**Crystals of space group Amm2 and their calculated maximum zone-centre phonon frequency without LO shift, minimum optical phonon frequency and density**

For 11 crystals of space group Amm2, the maximum zone-centre phonon frequency without LO shift, minimum optical phonon frequency and density were calculated with MACE-MPA-0, using MACE 0.3.16. The results are given in the table below. The mean atomic mass is given by the formula of each crystal and does not come from the calculations.

```
crystal	max. phonon at Γ, no LO shift (cm⁻¹)	mean atomic mass (u)	min. optical phonon at Γ (cm⁻¹)	density (g/cm³)
La2Cd3Pt3	136.7	150.0	50	10.54
CaCdPtSn	178.3	116.6	56	8.49
LuYInNi2	199.6	99.2	78	8.18
Al5Cu	285.8	33.1	54	3.52
TiAl2CoNi2	348.5	46.4	19	6.19
TiAl4Co	367.5	35.8	90	4.08
SrRu2PbO6	511.1	59.3	46	7.77
Sr2Zr2Se5O	545.4	76.9	-78	4.69
MgCu3O4	559.7	34.9	46	4.68
Ti5TaO10	581.4	36.3	-90	5.09
TiFeBi2O6	700.6	61.8	54	6.41
```

On the whole, a higher density goes together with a higher mean atomic mass in this table. One exception concerns TiAl2CoNi2 and Sr2Zr2Se5O. The density is higher for TiAl2CoNi2 (6.19 g/cm³) than for Sr2Zr2Se5O (4.69 g/cm³), while the mean atomic mass of TiAl2CoNi2, at 46.4 u, is lower than that of Sr2Zr2Se5O, at 76.9 u. The lower density of Sr2Zr2Se5O compared with TiAl2CoNi2 arises because its atoms occupy more room (27.2 Å³ against 12.4 Å³ per atom). This outweighs their greater mass. Separating the 3 crystals that contain aluminium from the rest gives a mean density of 4.60 g/cm³ for the former and 6.98 g/cm³ for the latter. The highest density in the table belongs to La2Cd3Pt3, at 10.54 g/cm³, and the lowest to Al5Cu, at 3.52 g/cm³.

The table reports phonon frequencies, with imaginary frequencies written as negative values. An imaginary frequency signifies that this form of the structure is not stable. Not all of the crystals considered here are necessarily accessible, since calculations of this kind do not decide that, and some exist only on paper.